The table below lists the mean nearest-neighbour distance, surface energy, band gap and ionisation energy of 13 films that contain beryllium, which I calculated with PBE in GPAW.

```
crystal	crystal structure	film	mean nearest-neighbour distance (Å)	surface energy (J/m²)	band gap (eV)	ionisation energy (eV)
BeS(110)	zinc blende	5.2 Å	2.0532	0.7	2.2	6.512
BeSnAs2(11-20)	R3m	4.0 Å	2.3186	0.5	0.8	5.189
LiBeP(100)	P4/nmm	5.4 Å	2.2762	0.8	0.8	4.500
BeSe(110)	zinc blende	20.1 Å	2.2235	0.5	2.3	5.918
Be2Cd2TeS3(11-20)	P3m1	9.8 Å	2.2866	-0.2	1.4	5.131
BeTe(10-10)	wurtzite	13.8 Å	2.4067	0.4	2.0	5.190
BeGeAsP(11-20)	R3m	3.8 Å	2.2008	0.6	1.2	5.570
BeCd2Se2S(010)	Imm2	18.4 Å	2.3502	0.3	1.2	5.411
K4BeAsP(11-20)	R3m	11.3 Å	2.6967	0.3	0.5	2.674
LiBeAs(100)	P4/nmm	9.4 Å	2.3779	0.6	1.1	4.215
Zn2BeTeS2(010)	Imm2	7.8 Å	2.2827	0.4	1.5	4.871
BeGeAs2(11-20)	R3m	3.9 Å	2.2682	0.5	1.0	5.348
BeSiN2(110)	I-42d	5.8 Å	1.6805	2.4	3.0	6.239
```

Sorting by ionisation energy roughly reverses the order by mean nearest-neighbour distance, since higher ionisation energies tend to come with smaller mean nearest-neighbour distances. An exception is BeTe(10-10): its ionisation energy is higher than that of LiBeP(100) (5.190 eV against 4.500 eV), yet its mean nearest-neighbour distance is larger (2.4067 Å against 2.2762 Å).